Here we summarize PBE calculations in VASP 6.6.1 of the maximum atomic spin moment and formation energy for 8 crystals that contain scandium.

| crystal | structure | max. spin moment of an atom (μB) | formation energy (eV/atom) |
|---|---|---|---|
| Sc9Co3WP | P6_3/mmc | 0.00 | -0.363 |
| ScNiSi3 | Cmmm | 0.00 | -0.622 |
| Sc2Co7B3 | P6/mmm | 1.60 | -0.426 |
| ScFeTe3 | cubic perovskite | 2.17 | 0.124 |
| ScFeO3 | R32 | 4.02 | -2.288 |
| ScAl6Ni6 | Immm | 0.00 | -0.599 |
| Sc2RuBiO6 | R3 | 0.78 | -2.151 |
| ScVBC | Pmmn | 0.00 | -0.488 |

Of all the crystals listed, ScFeTe3 has the highest formation energy (0.124 eV/atom) and ScFeO3 the lowest (-2.288 eV/atom). In this table there is no clear relation between the formation energy and the maximum atomic spin moment.